Crystals with the Heusler structure and their computed formation energy, maximum zone-centre phonon frequency without LO shift, lattice parameter a and minimum optical phonon frequency

Here is what I got for 12 crystals with the Heusler structure. The table lists their formation energy, maximum zone-centre phonon frequency without LO shift, lattice parameter a and minimum optical phonon frequency, all calculated with optB88-vdW in VASP 6.6.1.

```
crystal	formation energy (eV/atom)	max. phonon at Γ, no LO shift (cm⁻¹)	a (Å)	min. optical phonon at Γ (cm⁻¹)
Mg2AuAs	-0.487	211.37	6.7092	56
Ba2AuAs	-1.111	105.33	7.9612	60
Sr2AuAs	-1.102	125.74	7.6075	68
Ca2AuAs	-1.107	189.93	7.2159	72
AlRu2Mo	-0.303	298.54	6.1166	136
TiNbAl2	-0.153	289.68	6.4120	142
Al2CoPt	-0.777	314.22	5.9675	156
TaNbW2	-0.080	226.68	6.4754	158
TaW2Mo	-0.079	213.05	6.4118	162
TiNbMo2	-0.097	261.31	6.3909	176
Al2CoNi	-0.616	336.85	5.7405	188
Li2TiAl	0.037	456.58	6.1797	228
```

I get the highest minimum optical phonon frequency for Li2TiAl, 228 cm⁻¹, and the lowest minimum optical phonon frequency for Mg2AuAs, 56 cm⁻¹. I see a tendency for a higher minimum optical phonon frequency to come with a higher maximum zone-centre phonon frequency without LO shift, with a few entries that don't follow it. It doesn't hold for every pair. For TaW2Mo I get a minimum optical phonon frequency of 162 cm⁻¹ and a maximum zone-centre phonon frequency without LO shift of 213.05 cm⁻¹, for AlRu2Mo a minimum optical phonon frequency of 136 cm⁻¹ and a maximum zone-centre phonon frequency without LO shift of 298.54 cm⁻¹, so TaW2Mo has the higher minimum optical phonon frequency but its maximum zone-centre phonon frequency without LO shift is lower. Likewise, TiNbMo2 has a higher minimum optical phonon frequency than Al2CoPt (176 cm⁻¹ compared with 156 cm⁻¹), and still its maximum zone-centre phonon frequency without LO shift is lower, at 261.31 cm⁻¹ compared with 314.22 cm⁻¹. Along Mg2AuAs 56 cm⁻¹, Ca2AuAs 72 cm⁻¹, Sr2AuAs 68 cm⁻¹, Ba2AuAs 60 cm⁻¹ there is no steady trend in the minimum optical phonon frequency, even though only one element moves down the group.